### Computed work function and density of states near the Fermi level of films that contain aluminium

This table holds work function and density of states near the Fermi level of 11 films that contain aluminium. None of it is measured. I calculated everything with PBEsol in Quantum ESPRESSO.

```
crystal,crystal structure,film,work function (eV),DOS within 0.2 eV of the Fermi level (states/eV per atom)
Al3Ni(11-20),R-3m,5.6 Å,4.334,0.468
ZrAlCu(001),–,"11 Å, Al at the surface",4.126,0.499
Al2Ni(100),–,"8 Å, Al at the surface",4.634,0.320
Al4CuRu(11-20),R-3m,6.1 Å,4.422,0.633
TiAl2Co(11-20),R3m,5.7 Å,3.929,0.950
NbAl3(100),I4/mmm,9.6 Å,4.441,0.466
AlIn2Pd3(110),–,"14 Å, Al at the surface",4.838,0.386
ZrAlC2(110),P4/mmm,11.4 Å,4.139,0.615
LaAlGe(110),–,"8 Å, Al at the surface",3.626,0.500
MgAl2Cu(001),Cmcm,10.6 Å,4.213,0.456
Al4Ni(110),I4/m,13.0 Å,4.469,0.435
```

Of all entries, TiAl2Co(11-20) has the highest density of states near the Fermi level (0.950 states/eV per atom) and Al2Ni(100) the lowest (0.320 states/eV per atom). Crystals with a higher density of states near the Fermi level mostly have a smaller work function. One exception: Al4CuRu(11-20) has a higher density of states near the Fermi level than ZrAlCu(001), 0.633 states/eV per atom against 0.499 states/eV per atom, but its work function is larger, 4.422 eV against 4.126 eV. Averaged over the 3 crystals that contain nickel, the density of states near the Fermi level is 0.408 states/eV per atom. For the others it is 0.563 states/eV per atom.